Below you will find 11 point defects in crystals that contain tantalum, each with its density of states near the Fermi level and change in volume per atom as calculated in the unnamed code with r2SCAN.

```
crystal    crystal structure                      defect  DOS within 0.4 eV of the Fermi level (states/eV per atom)  change in volume (%)
TaNbC2                  R-3m  Mo-doped, cell of 28 atoms                                                        0.3                  -0.5
TiTa3C4                Pm-3m   P-doped, cell of 32 atoms                                                        0.3                   3.2
YTaC2                   R-3m  Nb-doped, cell of 28 atoms                                                        0.2                   0.1
Ta2NbGe6                C222  Ti-doped, cell of 36 atoms                                                        0.3                  -0.2
Ta2Si                 I4/mcm                      25% Sn                                                        0.5                   5.3
TaC                rock salt  Ti-doped, cell of 54 atoms                                                        0.3                  -0.2
TaNbP2                  Imm2                      25% As                                                        0.2                   2.5
Sc5Ta5Ge6                 Pm                    8.33% Bi                                                        0.6                   2.3
Ta3SiC2             P6_3/mmc                     6.25% B                                                        0.4                   0.3
TaNb5N6                   Cm  Bi-doped, cell of 36 atoms                                                        0.2                   2.6
Ta5NbC3                   Cm                       20% V                                                        0.3                  -3.2
```

If you sort the crystals by change in volume per atom, the density of states near the Fermi level jumps around without any clear trend. Ta2Si with 25% Sn has the largest change in volume per atom in the table, at 5.3 %. The smallest change in volume per atom belongs to Ta5NbC3 with 20% V, at -3.2 %.